Calculated change in volume per atom and distance to the site's neighbours of antimony-doped crystals

We begin with a table of 12 antimony-doped crystals, giving the change in volume per atom and distance to the site's neighbours of each as calculated with r2SCAN in the unnamed program.

| crystal | crystal structure | defect | change in volume (%) | mean distance to neighbours (Å) |
|---|---|---|---|---|
| SiGe3Sn2 | P3m1 | Sb-doped, cell of 36 atoms | 0.35 | 2.796 |
| Sr3Ti2O7 | I4/mmm | Sb-doped, cell of 48 atoms | 1.12 | 1.961 |
| YScPt2Bi2 | P-4m2 | Sb-doped, cell of 24 atoms | -0.74 | 2.744 |
| Sn3PbTe4 | Pm-3m | Sb-doped, cell of 32 atoms | -1.35 | 3.107 |
| Ti2Sn | P6_3/mmc | Sb-doped, cell of 36 atoms | -0.04 | 2.922 |
| GeSn | wurtzite | Sb-doped, cell of 36 atoms | 1.67 | 2.850 |
| ZrO2 | Pca2_1 | Sb-doped, cell of 48 atoms | 0.63 | 2.218 |
| PbO2 | Pa-3 | Sb-doped, cell of 24 atoms | -0.88 | 2.026 |
| SrTiO3 | I4/mcm | Sb-doped, cell of 40 atoms | 1.12 | 1.962 |
| Mg3Pb4Se4S3 | R3m | Sb-doped, cell of 42 atoms | 0.77 | 2.992 |
| Zr2SN2 | P6_3/mmc | Sb-doped, cell of 40 atoms | 2.15 | 3.084 |
| Ga2S3 | P6_1 | Sb-doped, cell of 30 atoms | 1.61 | 2.600 |

Setting the change in volume per atom against the distance to the site's neighbours, we find no consistent pattern in these crystals. Of the crystals listed, 3 contain lead. Their mean change in volume per atom is -0.49 %, against 0.87 % for the others.